# Table of density and mean nearest-neighbour distance for crystals that contain arsenic

Calculated density and mean nearest-neighbour distance of 10 crystals that contain arsenic. Method vdW-DF-C09, program SIESTA 5.4.2.

| crystal | density (g/cm³) | mean nearest-neighbour distance (Å) |
|---|---|---|
| AlB3As2P2 (Cm) | 3.75 | 2.0761 |
| GaBAs2 (R3m) | 5.19 | 2.1919 |
| AlBAs2 (P-6m2) | 3.46 | 2.2088 |
| Al2AsP (P-4m2) | 3.00 | 2.4189 |
| Ga6SbAsP4 (C222) | 4.56 | 2.4212 |
| GaInAsP (Pmm2) | 4.90 | 2.4743 |
| In7As3P4 (R3m) | 5.02 | 2.5933 |
| InAs (wurtzite) | 5.46 | 2.6547 |
| MoAs2 (I4/mmm) | 8.36 | 2.7503 |
| SrAuAs (P6_3/mmc) | 8.16 | 2.8461 |

Of all entries, MoAs2 has the highest density and Al2AsP the lowest density, with 8.36 g/cm³ and 3.00 g/cm³. On the whole, the larger the mean nearest-neighbour distance, the higher the density.

An exception is Ga6SbAsP4: its mean nearest-neighbour distance is larger than that of GaBAs2 (2.4212 Å against 2.1919 Å), yet its density is lower (4.56 g/cm³ against 5.19 g/cm³). Mean density: 3.40 g/cm³ for the 3 crystals that contain aluminium, 5.95 g/cm³ for the rest.